**Results for point defects in crystals that contain niobium: change in volume per atom and density of states near the Fermi level**

The table gives change in volume per atom and density of states near the Fermi level for 15 point defects in crystals that contain niobium, calculated with PBEsol in the unnamed code.

```
crystal,crystal structure,defect,change in volume (%),DOS within 0.4 eV of the Fermi level (states/eV per atom)
Ta5NbN6,Pm,"V-doped, cell of 24 atoms",-1.18,0.14
BaNb4O6,P4/mmm,"Ta-doped, cell of 33 atoms",-0.05,0.27
TiTaNb2N4,P3m1,"Zr-doped, cell of 32 atoms",0.76,0.32
NbAu2,P6/mmm,"Hf-doped, cell of 27 atoms",0.56,0.34
NbB2,P6/mmm,"V-doped, cell of 54 atoms",-0.74,0.35
Nb2AsP,Imm2,"Si-doped, cell of 36 atoms",-0.20,0.36
Nb4SiC3,P6_3/mmc,4.17% Hf,0.49,0.40
Nb3Se4,P6_3/m,"P-doped, cell of 42 atoms",-0.82,0.42
Ti4NbRu5,P4/m,"Hf-doped, cell of 30 atoms",1.14,0.44
NbW2Mo,Pmmm,25% Ta,-0.03,0.45
Nb2AlMo2C3,P6_3/mmc,6.25% W,0.01,0.46
NbO,Pm-3m,16.7% W,-1.19,0.48
Nb3Ru,P4/mmm,"Sc-doped, cell of 32 atoms",0.28,0.66
Nb3Pt,Pm-3n,"Hf-doped, cell of 32 atoms",0.52,1.06
Nb2Ni,I4/mcm,"Zr-doped, cell of 24 atoms",0.90,1.06
```

In this set, the change in volume per atom does not follow the density of states near the Fermi level in any clear way.